## Mean nearest-neighbour distance, lattice parameter c, electron mean free path at 300 K and basal-plane phonon-limited resistivity at 300 K of crystals of space group R-3m that contain molybdenum

This table shows the mean nearest-neighbour distance, lattice parameter c, electron mean free path at 300 K and basal-plane phonon-limited resistivity at 300 K of 11 crystals of space group R-3m that contain molybdenum. None of the values is measured: all were calculated in the unnamed code with PBEsol.

```
crystal  mean nearest-neighbour distance (Å)  c (Å)  electron mean free path at 300 K (nm)  basal-plane phonon-limited resistivity at 300 K (μΩ cm)
MoB2                                  1.9283  20.80                                     10                                                     12.8
Zr3Mo2                                2.7377  14.53                                      3                                                     64.1
Ta3Mo2                                2.7382  14.14                                     11                                                      8.9
Ta2Mo3                                2.7239  13.89                                     18                                                      5.2
Nb2Mo3                                2.7284  13.82                                     16                                                      5.1
Ti2Mo3                                2.6588  13.75                                      5                                                     29.8
Ti3Mo2                                2.6254  13.72                                      2                                                     59.0
W4Mo                                  2.7266  13.64                                     16                                                      5.5
W3Mo2                                 2.7214  13.62                                     15                                                      5.4
V3Mo2                                 2.5862  13.39                                      7                                                     11.7
RuMo                                  2.7275  13.37                                      4                                                     13.6
```

- The electron mean free path at 300 K of Ta2Mo3, 18 nm, is the longest in the table, while that of Ti3Mo2, 2 nm, is the shortest.
- Crystals with a longer electron mean free path at 300 K tend to have a lower basal-plane phonon-limited resistivity at 300 K.
- MoB2 and V3Mo2 are one example that goes against this tendency. MoB2 has the longer electron mean free path at 300 K (10 nm against 7 nm), but its basal-plane phonon-limited resistivity at 300 K is higher: 12.8 μΩ cm against 11.7 μΩ cm.